### Computed elastic constant C13, basal-plane product of resistivity and mean free path and Fermi velocity across crystals that contain titanium

The calculations used r2SCAN in the unnamed code and cover 9 crystals that contain titanium. For each, the table gives the elastic constant C13, basal-plane product of resistivity and mean free path and Fermi velocity.

| crystal | structure | C13 (GPa) | basal-plane product of resistivity and mean free path (×10⁻¹⁶ Ω m²) | mean Fermi velocity (×10⁵ m/s) |
|---|---|---|---|---|
| TiNb3 | P4/mmm | 125.3 | 4.5 | 4.0 |
| Ti2CO | R-3m | 138.3 | 6.8 | 4.7 |
| TiMo2 | CdI2 type | 169.7 | 6.9 | 4.1 |
| TiNb2Al | P4/mmm | 107.6 | 9.2 | 2.7 |
| TiNbB | P3m1 | 68.5 | 10.7 | 2.8 |
| TiTaSi2 | R-3m | 121.8 | 11.5 | 4.4 |
| KTiS2 | P-3m1 | 32.6 | 11.9 | 2.6 |
| TiTaGe2 | R-3m | 115.6 | 12.8 | 4.3 |
| TiAlW2 | P4/mmm | 116.6 | 15.8 | 4.4 |

A higher Fermi velocity generally goes with a higher elastic constant C13, although not in every case. TiTaSi2 and TiMo2 run against this tendency. TiTaSi2 has the higher Fermi velocity of the two (4.4 ×10⁵ m/s against 4.1 ×10⁵ m/s), yet its elastic constant C13 is lower (121.8 GPa against 169.7 GPa). The same kind of deviation occurs for TiTaGe2 and TiNb3. TiTaGe2 shows the higher Fermi velocity of the two, 4.3 ×10⁵ m/s compared with 4.0 ×10⁵ m/s. Its elastic constant C13 is still lower than that of TiNb3, 115.6 GPa compared with 125.3 GPa. The elastic constant C13 is highest for TiMo2 and lowest for KTiS2.